## Summary of mean nearest-neighbour distance and density for crystals of four elements

For 11 crystals of four elements, the mean nearest-neighbour distance and density were calculated in VASP with LDA, and the table collects the results. The mean atomic mass needed no calculation beyond the formula.

| crystal | mean atomic mass (u) | mean nearest-neighbour distance (Å) | density (g/cm³) |
|---|---|---|---|
| RbVCrO6 (Imma) | 32 | 1.9281 | 4.16 |
| Rb2In2Br3F3 (R3m) | 70 | 2.4954 | 4.65 |
| Ba2CuBrO2 (R-3m) | 75 | 2.2974 | 5.00 |
| BaSrMoO4 (I4mm) | 55 | 2.1526 | 6.41 |
| Ti2NbCN2 (I4/mmm) | 38 | 2.0982 | 6.49 |
| MnCdSb2S2 (Pm) | 79 | 2.4247 | 6.49 |
| In2Cd3SnO8 (Cm) | 58 | 2.1030 | 6.97 |
| CoNiSiGe (Pmc2_1) | 55 | 2.2634 | 7.55 |
| AlGa2In2N5 (R3m) | 47 | 2.1456 | 7.59 |
| Hf2TiNb3N6 (P3m1) | 64 | 2.1713 | 10.20 |
| AlCoCuIr (P3m1) | 85 | 2.4637 | 11.58 |

As a tendency, crystals with a larger mean nearest-neighbour distance also showed a higher mean atomic mass. One exception was Rb2In2Br3F3: its mean nearest-neighbour distance was larger than that of MnCdSb2S2 (2.4954 Å against 2.4247 Å), yet its mean atomic mass was lower (70 u against 79 u).